### Minimum direct gaps of crystals of three elements

For 13 crystals of three elements, the minimum direct gaps given below were obtained from PBE calculations carried out in GPAW. Prior to these calculations, all structures were relaxed with r2SCAN. The mean atomic mass is not a result of the calculations but follows directly from the chemical formula.

| crystal | structure | minimum direct gap (eV) | mean atomic mass (u) |
|---|---|---|---|
| Nb2Pb4O9 | P-3m1 | 2.55 | 77.24 |
| HfWO5 | I4mm | 1.57 | 63.19 |
| CaCd2As2 | P-3m1 | 0.27 | 82.95 |
| NaNO3 | R-3c | 3.38 | 17.00 |
| Al2SiO5 | P-1 | 5.93 | 20.26 |
| AgNO3 | R-3c | 1.79 | 33.97 |
| Zn3HgTe4 | P3m1 | 0.42 | 113.39 |
| MgCd2Se3 | Cmc2_1 | 1.20 | 81.01 |
| CsGeBr3 | cubic perovskite | 0.58 | 89.05 |
| SiGeO4 | C2 | 4.46 | 27.45 |
| PbTiO3 | P4mm | 2.56 | 60.61 |
| YTaO4 | Cmmm | 2.78 | 55.64 |
| MgSb2O6 | P4_2/mnm | 1.27 | 40.42 |

Mean atomic mass and minimum direct gap are negatively correlated in this set: crystals whose mean atomic mass is higher mostly have a smaller minimum direct gap. The trend does not hold for Nb2Pb4O9 and MgSb2O6. Although the mean atomic mass of Nb2Pb4O9, 77.24 u, is higher than that of MgSb2O6, 40.42 u, the minimum direct gap of Nb2Pb4O9 (2.55 eV) is larger than that of MgSb2O6 (1.27 eV). The comparison of PbTiO3 with AgNO3 also departs from the trend. Although the mean atomic mass of PbTiO3 is higher (60.61 u compared with 33.97 u), its minimum direct gap of 2.56 eV is larger than the 1.79 eV found for AgNO3. The 9 crystals that contain oxygen have a mean minimum direct gap of 2.92 eV, compared with 0.62 eV for the others. With 5.93 eV, Al2SiO5 has the largest minimum direct gap of all entries, whereas the minimum direct gap of CaCd2As2, 0.27 eV, is the smallest.